Data set of density, formation energy and volume per atom for crystals that contain molybdenum

For 15 crystals that contain molybdenum, the table reports the density, formation energy and volume per atom. These are calculated values: VASP 6.6.1 was used with rev-vdW-DF2 throughout. The mean atomic mass in the table is not a result of the calculations. It follows directly from the chemical formula.

| crystal | density (g/cm³) | mean atomic mass (u) | formation energy (eV/atom) | volume per atom (Å³) |
|---|---|---|---|---|
| PtMoTe4 (P-3m1) | 8.67 | 133.6 | -0.1448 | 25.575 |
| WMoTe3Se (P3m1) | 8.52 | 123.6 | -0.2424 | 24.101 |
| TiReMo2Te8 (P-6m2) | 7.74 | 120.6 | -0.2198 | 25.865 |
| WMo3Te7Se (Pm) | 7.97 | 120.3 | -0.2311 | 25.072 |
| W2MoSnTe4Se4 (Cm) | 7.89 | 117.4 | -0.1674 | 24.705 |
| NbMo3Te8 (P-6m2) | 7.56 | 116.8 | -0.2954 | 25.639 |
| TiMo4Te6Se4 (P3m1) | 7.15 | 100.9 | -0.3254 | 23.431 |
| Zr3MoTe4Se4 (P3m1) | 6.29 | 99.7 | -0.8116 | 26.321 |
| Nb3MoSe8 (Pmm2) | 6.45 | 83.9 | -0.8136 | 21.576 |
| TiMoSnSe6 (Cm) | 6.03 | 81.8 | -0.6073 | 22.549 |
| TaW2MoS8 (Pmm2) | 6.85 | 75.1 | -1.0366 | 18.197 |
| ReMo3S8 (Pmm2) | 5.70 | 60.9 | -0.8829 | 17.743 |
| VWMo2S8 (Imm2) | 5.36 | 56.9 | -1.0185 | 17.621 |
| MoTeO6 (Pmn2_1) | 5.44 | 39.9 | -1.3605 | 12.192 |
| MoO3 (Pnma) | 4.68 | 36.0 | -2.0823 | 12.771 |

The volume per atom ranges from 12.192 Å³ for MoTeO6 to 26.321 Å³ for Zr3MoTe4Se4. Crystals with a larger volume per atom mostly have a higher mean atomic mass as well, though not in every case. Compare Zr3MoTe4Se4 with WMoTe3Se. Although Zr3MoTe4Se4 has the larger volume per atom (26.321 Å³, against 24.101 Å³ for WMoTe3Se), its mean atomic mass of 99.7 u is lower than the 123.6 u of WMoTe3Se. If the table is split into the 9 crystals that contain tellurium and the rest, the mean volume per atom is 23.656 Å³ for the first group and 18.410 Å³ for the second.